### Films that contain mercury, calculated mean nearest-neighbour distance, work function and band gap

The 9 films that contain mercury in the table come with their mean nearest-neighbour distance, work function and band gap. These are PBEsol results from VASP 6.6.1.

| crystal | crystal structure | film | mean nearest-neighbour distance (Å) | work function (eV) | band gap (eV) |
|---|---|---|---|---|---|
| BaHg(110) | CsCl type | 8.7 Å | 3.46 | 2.58 | 0.000 |
| KHg2(110) | – | 9 Å, Hg at the surface | 3.15 | 2.87 | 0.000 |
| Rb3AuHg2S3(100) | – | 10 Å, Hg at the surface | 2.79 | 3.84 | 0.000 |
| SrInHg(10-10) | – | 9 Å, Hg at the surface | 3.15 | 4.00 | 0.000 |
| MgHg2(100) | I4/mmm | 9.5 Å | 2.91 | 4.04 | 0.000 |
| Zn2Hg3(101) | – | 12 Å, Zn at the surface | 2.91 | 4.37 | 0.000 |
| Al4NiHg(11-20) | R-3m | 6.2 Å | 2.44 | 4.53 | 0.000 |
| TaHgS2(11-20) | R-3m | 8.3 Å | 2.49 | 4.72 | 0.000 |
| HgP2(11-20) | P6_3/mmc | 9.9 Å | 2.40 | 4.99 | 0.000 |

Where the mean nearest-neighbour distance is larger, the work function is usually smaller. MgHg2(100) and Rb3AuHg2S3(100) go against this tendency. MgHg2(100) has the larger mean nearest-neighbour distance (2.91 Å against 2.79 Å), but its work function is larger (4.04 eV against 3.84 eV).